### Calculated maximum shift of a host atom and outward shift of the neighbours of point defects in crystals that contain sulfur

Here we collect calculated values of the maximum shift of a host atom and outward shift of the neighbours for 13 point defects in crystals that contain sulfur. Every value comes from SevenNet-l3i5+D3(BJ) calculations run in SevenNet 0.13.0.

```
crystal    crystal structure                                                                               defect  max. shift of a host atom (Å)  mean outward shift of neighbours (Å)
KInS2                   R-3m                                                   In-on-K antisite, cell of 28 atoms                           0.02                                −0.011
Mo2Se3S                 P3m1                                                   Se-on-S antisite, cell of 24 atoms                           0.04                                 0.034
Mo2TeSeS2               P3m1                                                         Te vacancy, cell of 23 atoms                           0.04                                 0.032
MoS2                     R3m  S vacancy (site 2 of 2), +1.5% biaxial strain in the (0001) plane, cell of 35 atoms                           0.07                                 0.061
BiSbS3                    C2                                                  Sb-on-Bi antisite, cell of 30 atoms                           0.15                                −0.057
In4TeSe2S               P3m1                                                         Te vacancy, cell of 31 atoms                           0.24                                −0.234
WMoTe2S2               P-6m2                                                          S vacancy, cell of 23 atoms                           0.26                                 0.093
Zn3HgS4                P-4m2                Hg vacancy, +1.2% biaxial strain in the (001) plane, cell of 31 atoms                           0.31                                −0.310
GaInSeS                    –                                                  Se vacancy, sheet, cell of 35 atoms                           0.39                                 0.382
Cd6Se5S                   R3                                           Se vacancy (site 2 of 3), cell of 23 atoms                           0.81                                −0.410
SiSnSe2S2                 Pm                                  S vacancy (next to 1 Si and 2 Sn), cell of 23 atoms                           0.84                                 0.065
Cd5Te4S                  R3m                                           Te vacancy (site 4 of 4), cell of 29 atoms                           1.11                                −0.596
ZrS2               CdI2 type                                                         Zr vacancy, cell of 26 atoms                           1.12                                 0.098
```

We find no clear pattern linking the outward shift of the neighbours to the maximum shift of a host atom in this set. Compare the Te vacancy in Cd5Te4S and the Zr vacancy in ZrS2: their maximum shifts of a host atom are almost equal, at 1.11 Å and 1.12 Å, whereas their outward shifts of the neighbours differ markedly, at −0.596 Å and 0.098 Å.